Below are the density of states near the Fermi level and work function for 9 films with (100) faces. All values are my own calculations, done with LDA in CP2K. The geometries come from an earlier relaxation with PBEsol.

| crystal | crystal structure | film | DOS within 0.2 eV of the Fermi level (states/eV per atom) | work function (eV) |
|---|---|---|---|---|
| MoSi2(100) | I4/mmm | 4.8 Å | 0.84 | 5.1 |
| TiSiGe(100) | C2/m | 13.7 Å | 0.34 | 4.4 |
| Ti2Mo2CN3(100) | Imm2 | 7.2 Å | 0.52 | 4.1 |
| TiAl2(100) | Cmmm | 3.9 Å | 0.81 | 4.2 |
| Zr2Si(100) | I4/mcm | 9.8 Å | 0.79 | 3.1 |
| CrO2(100) | P4_2/mnm | 8.8 Å | 0.38 | 6.2 |
| Al16In3Sn2(100) | – | 14 Å, Sn at the surface | 0.44 | 4.3 |
| SiGe2C(100) | Pmn2_1 | 7.7 Å | 0.29 | 4.7 |
| ZrVNi4(100) | C2/m | 11.7 Å | 0.80 | 4.9 |

The density of states near the Fermi level and the work function do not appear to be related in any clear way here. I get the highest density of states near the Fermi level for MoSi2(100), at 0.84 states/eV per atom, and the lowest density of states near the Fermi level for SiGe2C(100), at 0.29 states/eV per atom.